## A table of lattice parameter b, lattice parameter a and density for crystals of space group P1 that contain sulfur

The table below collects the lattice parameter b, lattice parameter a and density for 7 crystals of space group P1 that contain sulfur, computed with rev-vdW-DF2 in CP2K. Unlike the other columns, the mean atomic mass follows from the formula alone.

| crystal | b (Å) | mean atomic mass (u) | a (Å) | density (g/cm³) |
|---|---|---|---|---|
| ZnCdAsPS6 | 6.1833 | 47.60 | 6.19 | 3.64 |
| ZnCu2SnSeS3 | 5.5414 | 60.79 | 5.54 | 4.74 |
| ZnCu2SnSe2S2 | 5.6199 | 66.66 | 5.62 | 4.99 |
| Nb3Se2S4 | 5.8549 | 62.77 | 5.85 | 5.08 |
| ZnCu2SnSe3S | 5.7019 | 72.52 | 5.70 | 5.20 |
| In4TeSeS4 | 6.9187 | 79.41 | 6.82 | 5.23 |
| ZnCu2SnTeSe2S | 5.8101 | 78.60 | 5.81 | 5.33 |

Nothing in the table has a lattice parameter a above that of In4TeSeS4, 6.82 Å, or below that of ZnCu2SnSeS3, 5.54 Å. Here the ranking by lattice parameter b and the ranking by lattice parameter a agree completely, crystal for crystal. If we take just the 4 crystals that contain tin, their lattice parameter a averages 5.67 Å, against 6.29 Å for the other crystals.